### Crystals of space group P4/mmm that contain nickel compared by transverse speed of sound, shear modulus, Poisson's ratio and elastic constant C11

Using SevenNet, the transverse speed of sound, shear modulus, Poisson's ratio and elastic constant C11 of 11 crystals of space group P4/mmm that contain nickel were calculated with SevenNet-l3i5. The results are set out in the table below.

| crystal | transverse speed of sound (km/s) | shear modulus (GPa) | Poisson's ratio | C11 (GPa) |
|---|---|---|---|---|
| NiRuGe2 | 1.50 | 21.5 | 0.438 | 210 |
| HfVNi2 | 1.59 | 25.7 | 0.433 | 189 |
| HfNbNi2 | 1.63 | 27.9 | 0.423 | 191 |
| ScVNi2 | 2.52 | 39.9 | 0.386 | 180 |
| Co2NiSn | 2.54 | 60.8 | 0.332 | 215 |
| Mn2Ni5Pt | 2.56 | 67.6 | 0.330 | 295 |
| Ni5SiAs | 2.70 | 57.0 | 0.351 | 238 |
| Co2NiPt | 2.75 | 95.9 | 0.314 | 292 |
| Al5Ni | 2.79 | 28.1 | 0.377 | 163 |
| MnFe2Ni9 | 2.96 | 76.0 | 0.307 | 229 |
| Al4NiCu | 3.19 | 40.8 | 0.335 | 199 |

- The highest elastic constant C11 in the table belongs to Mn2Ni5Pt, at 295 GPa, and the lowest to Al5Ni, at 163 GPa.
- Crystals with a higher elastic constant C11 mostly have a higher shear modulus as well.
- Compare NiRuGe2 with ScVNi2. The elastic constant C11 of NiRuGe2 is 210 GPa, that of ScVNi2 180 GPa, and yet the shear modulus of NiRuGe2 (21.5 GPa) is lower than that of ScVNi2 (39.9 GPa).
- HfVNi2 and Al5Ni also run against the tendency. Although the elastic constant C11 of HfVNi2 is higher (189 GPa, compared with 163 GPa for Al5Ni), its shear modulus is lower, at 25.7 GPa as opposed to 28.1 GPa.